Listed below are the maximum zone-centre phonon frequency without LO shift and bulk modulus of 9 crystals that contain sulfur, each of them calculated at the PET-OMat-S+D3(BJ) level with UPET.

```
crystal,structure,"max. phonon at Γ, no LO shift (cm⁻¹)",bulk modulus (GPa)
ZrS3,P2_1/m,518,42.58
W2MoSe2S4,Cm,425,55.78
Zr2Hf3SeS9,Cm,338,40.92
GeSnSe2S2,Pm,325,38.31
ZrHf3Se3S5,Cm,325,39.15
BiSbS2I2,Pmn2_1,310,21.68
ZnCd3SeS3,R3m,287,59.82
Zn3Cd3Te5S,P3m1,277,45.79
BiSbTe2S,C2/m,205,35.57
```

The highest bulk modulus in the table is found for ZnCd3SeS3, namely 59.82 GPa, and the lowest for BiSbS2I2, namely 21.68 GPa. In this table, the bulk modulus and the maximum zone-centre phonon frequency without LO shift do not appear to be related in any clear way. For the 5 crystals that contain selenium, the bulk modulus averages 46.80 GPa, whereas for the remaining crystals it averages 36.41 GPa.